# Computed density of states near the Fermi level, change in volume per atom and substitution energy for oxygen-doped crystals

The density of states near the Fermi level, change in volume per atom and substitution energy of 19 oxygen-doped crystals are listed in the table below. All values were calculated with r2SCAN in VASP.

| crystal | crystal structure | defect | DOS within 0.4 eV of the Fermi level (states/eV per atom) | change in volume (%) | substitution energy (eV) |
|---|---|---|---|---|---|
| Nb3B2 | P4/mbm | O-doped, cell of 30 atoms | 0.3 | 0.5 | −0.4 |
| ScB2 | P6/mmm | O-doped, cell of 24 atoms | 0.3 | 0.8 | −0.6 |
| Ta2NbN3 | Amm2 | O-doped, cell of 30 atoms | 0.1 | 0.1 | −0.7 |
| Nb2PC | P6_3/mmc | O-doped, cell of 32 atoms | 0.4 | 0.1 | −1.1 |
| Hf4CN3 | R-3m | O-doped, cell of 32 atoms | 0.2 | 0.2 | −1.2 |
| Ti2N | P4_2/mnm | O-doped, cell of 24 atoms | 0.5 | −0.1 | −1.5 |
| ZrHf3C2N2 | I4/mmm | O-doped, cell of 32 atoms | 0.2 | 0.1 | −1.5 |
| TiN | rock salt | O-doped, cell of 32 atoms | 0.4 | 0.4 | −1.6 |
| NbN | NiAs type | O-doped, cell of 36 atoms | 0.3 | 0.0 | −1.6 |
| CaN2 | I4/mmm | O-doped, cell of 24 atoms | 0.5 | 1.9 | −1.7 |
| Zr2N | P4_2/mnm | O-doped, cell of 24 atoms | 0.5 | −0.2 | −1.7 |
| HfTiCN | P4mm | O-doped, cell of 32 atoms | 0.2 | 0.2 | −1.8 |
| Ti2CN | I4_1/amd | O-doped, cell of 32 atoms | 0.3 | 0.2 | −1.9 |
| Zr3N2 | R-3c | O-doped, cell of 30 atoms | 0.4 | −0.1 | −2.0 |
| TaNb5C6 | R32 | O-doped, cell of 24 atoms | 0.4 | −0.3 | −2.3 |
| Hf2InC | P6_3/mmc | O-doped, cell of 32 atoms | 0.3 | −0.8 | −2.5 |
| In3As2N | P3m1 | O-doped, cell of 24 atoms | 0.1 | 3.4 | −3.1 |
| TiH2 | fluorite | O-doped, cell of 24 atoms | 0.4 | 3.3 | −3.6 |
| TiC | rock salt | O-doped, cell of 32 atoms | 0.2 | −0.3 | −4.5 |

For the crystals considered here, change in volume per atom and substitution energy vary largely independently of each other. Values of the change in volume per atom range from −0.8 % for O-doped Hf2InC to 3.4 % for O-doped In3As2N.